# Calculated maximum gap near the Fermi level and maximum atomic spin moment for point defects in crystals that contain phosphorus

Here are 9 point defects in crystals that contain phosphorus with their maximum gap near the Fermi level and maximum atomic spin moment. These values come from r2SCAN calculations run in VASP. The crystal structures were relaxed beforehand with PBE, not with the method used for these values.

| crystal | crystal structure | defect | max. gap near the Fermi level (eV) | max. spin moment of an atom (μB) |
|---|---|---|---|---|
| Li3PS4 | Fmm2 | Si-doped, −0.75% biaxial strain in the (110) plane, cell of 32 atoms | 3.10 | 0.1 |
| Li5VP2O9 | I4/mcm | Li interstitial, cell of 35 atoms | 2.84 | 2.3 |
| Al2GaP3 | Cm | Al vacancy (site 4 of 4), cell of 23 atoms | 1.39 | 0.3 |
| Mg3P2 | Ia-3 | P vacancy (site 2 of 2), cell of 39 atoms | 1.33 | 0.0 |
| Al2GaInP4 | P-42m | Pb-doped, cell of 32 atoms | 0.99 | 0.1 |
| Ge2AsP | – | 11.1% Si, sheet | 0.84 | 0.2 |
| AlInP2 | R3m | Pb-doped, cell of 28 atoms | 0.84 | 0.1 |
| B5AsP2N2 | Cm | As vacancy, cell of 39 atoms | 0.42 | 0.3 |
| Al2AsP | P-4m2 | Al-on-As antisite, cell of 32 atoms | 0.36 | 0.2 |

The largest maximum gap near the Fermi level in the table belongs to Si-doped Li3PS4 (3.10 eV). The smallest belongs to the Al-on-As antisite in Al2AsP (0.36 eV). For these crystals, knowing the maximum gap near the Fermi level doesn't tell you much about the maximum atomic spin moment.